Elastic constant C12 and density computed for crystals that contain platinum

For 15 crystals that contain platinum we compute the elastic constant C12 and density with LDA, using VASP 6.6.1, and collect the results in the table below. The calculations do not produce the mean atomic mass. We obtain it from the formula.

| crystal | mean atomic mass (u) | C12 (GPa) | density (g/cm³) |
|---|---|---|---|
| ZrPtSi (half-Heusler) | 104.8 | 138.9 | 9.449 |
| Ba2Pt3O8 (R-3m) | 76.0 | 115.5 | 8.309 |
| Ca2Pt3O8 (R-3m) | 61.0 | 129.3 | 7.924 |
| AuPt (R-3m) | 196.0 | 200.4 | 20.744 |
| LiPt7 (Fm-3m) | 171.6 | 221.9 | 19.839 |
| MgPtSb (half-Heusler) | 113.7 | 86.1 | 9.350 |
| Pt3Pb (Cu3Au type) | 198.1 | 195.5 | 19.841 |
| NiPt3 (Cu3Au type) | 161.0 | 242.7 | 19.430 |
| HfPtSi (half-Heusler) | 133.9 | 148.5 | 12.302 |
| TiPtGe (half-Heusler) | 105.2 | 149.4 | 10.297 |
| HfPtGe (half-Heusler) | 148.7 | 143.5 | 13.281 |
| PtSn2 (fluorite) | 144.2 | 91.4 | 10.854 |
| FeNiPt2 (P4/mmm) | 126.2 | 215.9 | 16.271 |
| Ni2PdPtSi2 (P3m1) | 79.2 | 190.1 | 10.279 |
| GaPt3 (Cu3Au type) | 163.7 | 215.3 | 18.746 |

On the whole, the elastic constant C12 grows with the density, although the trend admits exceptions. AuPt and NiPt3 depart from the trend. With a density of 20.744 g/cm³, AuPt exceeds NiPt3 (19.430 g/cm³), yet the elastic constant C12 of AuPt, 200.4 GPa, is lower than that of NiPt3, 242.7 GPa. Another exception involves Pt3Pb and FeNiPt2. Although Pt3Pb has the higher density of the two, 19.841 g/cm³ compared with 16.271 g/cm³, its elastic constant C12 (195.5 GPa) is lower than that of FeNiPt2 (215.9 GPa). Among these crystals, NiPt3 has the highest elastic constant C12, 242.7 GPa, and MgPtSb the lowest, 86.1 GPa.